**Crystals that contain gold and their density of states near the Fermi level and Fermi velocity**

This section reports the density of states near the Fermi level and Fermi velocity of 15 crystals that contain gold. The values were computed at the PBEsol level using FLEUR. The geometries used here come from an earlier relaxation with r2SCAN. Unlike the other columns, the mean atomic mass comes from the formula alone.

<table>
<tr><th>crystal</th><th>mean atomic mass (u)</th><th>DOS within 0.2 eV of the Fermi level (states/eV per atom)</th><th>mean Fermi velocity (×10⁵ m/s)</th></tr>
<tr><td>InCuAgAu (F-43m)</td><td>120.80</td><td>0.268</td><td>13.1</td></tr>
<tr><td>InCuAu2 (Heusler)</td><td>143.08</td><td>0.269</td><td>13.1</td></tr>
<tr><td>AgAu3 (I4/mmm)</td><td>174.69</td><td>0.279</td><td>12.1</td></tr>
<tr><td>InAu3 (Cu3Au type)</td><td>176.43</td><td>0.323</td><td>11.4</td></tr>
<tr><td>AuSn (NiAs type)</td><td>157.84</td><td>0.328</td><td>11.4</td></tr>
<tr><td>InAgAuPd (F-43m)</td><td>131.52</td><td>0.330</td><td>11.4</td></tr>
<tr><td>AgAu3 (Pmm2)</td><td>174.69</td><td>0.324</td><td>10.9</td></tr>
<tr><td>Li2GaAu (F-43m)</td><td>70.14</td><td>0.296</td><td>10.3</td></tr>
<tr><td>Au3Pb (Fm-3m)</td><td>199.53</td><td>0.272</td><td>10.0</td></tr>
<tr><td>Cu3Au (Cu3Au type)</td><td>96.90</td><td>0.300</td><td>8.4</td></tr>
<tr><td>Au2PdSn (Heusler)</td><td>154.77</td><td>0.510</td><td>6.8</td></tr>
<tr><td>YAu2 (I4/mmm)</td><td>160.95</td><td>0.365</td><td>6.6</td></tr>
<tr><td>GaAuRe2 (P4/mmm)</td><td>159.78</td><td>0.768</td><td>4.6</td></tr>
<tr><td>TiAu (P4/nmm)</td><td>122.42</td><td>0.526</td><td>4.0</td></tr>
<tr><td>AlAuSe2 (P-3m1)</td><td>95.47</td><td>0.332</td><td>3.4</td></tr>
</table>

The density of states near the Fermi level hardly separates InAgAuPd (0.330 states/eV per atom) from AlAuSe2 (0.332 states/eV per atom). The Fermi velocity does, with 11.4 ×10⁵ m/s against 3.4 ×10⁵ m/s. A higher density of states near the Fermi level usually goes together with a lower Fermi velocity in this table. The tendency does not hold for InAu3 and Au3Pb: InAu3 has the higher density of states near the Fermi level, 0.323 states/eV per atom against 0.272 states/eV per atom, but a higher Fermi velocity, 11.4 ×10⁵ m/s against 10.0 ×10⁵ m/s. Among the 4 entries that contain indium, the mean Fermi velocity is 12.2 ×10⁵ m/s. Among the other entries, it is 8.0 ×10⁵ m/s.